9 films with (110) faces were calculated with optB88-vdW in SIESTA. The table gives their density of states near the Fermi level and mean nearest-neighbour distance.

```
crystal	crystal structure	film	DOS within 0.2 eV of the Fermi level (states/eV per atom)	mean nearest-neighbour distance (Å)
CdAg2(110)	Immm	9.8 Å	0.34	2.9512
TiMoSi2(110)	P2_1/m	9.2 Å	0.62	2.4820
IrTe2(110)	C2/m	9.3 Å	0.57	2.6178
RhO2(110)	rutile	6.3 Å	0.83	1.9625
ZnCu(110)	CsCl type	8.2 Å	0.28	2.5561
NiPtRu2(110)	Pmmm	8.7 Å	1.69	2.5465
Ni3Sn4(110)	C2/m	7.6 Å	0.70	2.5694
YSb(110)	rock salt	6.5 Å	0.44	3.0482
CoNiCu(110)	Imm2	10.1 Å	1.18	2.4451
```

The density of states near the Fermi level ranges from 0.28 states/eV per atom for ZnCu(110) to 1.69 states/eV per atom for NiPtRu2(110). Where the mean nearest-neighbour distance is larger, the density of states near the Fermi level is usually lower. IrTe2(110) and ZnCu(110) go against this: IrTe2(110) has the larger mean nearest-neighbour distance (2.6178 Å against 2.5561 Å), yet its density of states near the Fermi level is higher, 0.57 states/eV per atom against 0.28 states/eV per atom. A pair close in mean nearest-neighbour distance is NiPtRu2(110) and Ni3Sn4(110) (2.5465 Å, 2.5694 Å). Their densities of states near the Fermi level are 1.69 states/eV per atom and 0.70 states/eV per atom. The 3 crystals that contain nickel have a mean density of states near the Fermi level of 1.19 states/eV per atom, the others one of 0.51 states/eV per atom.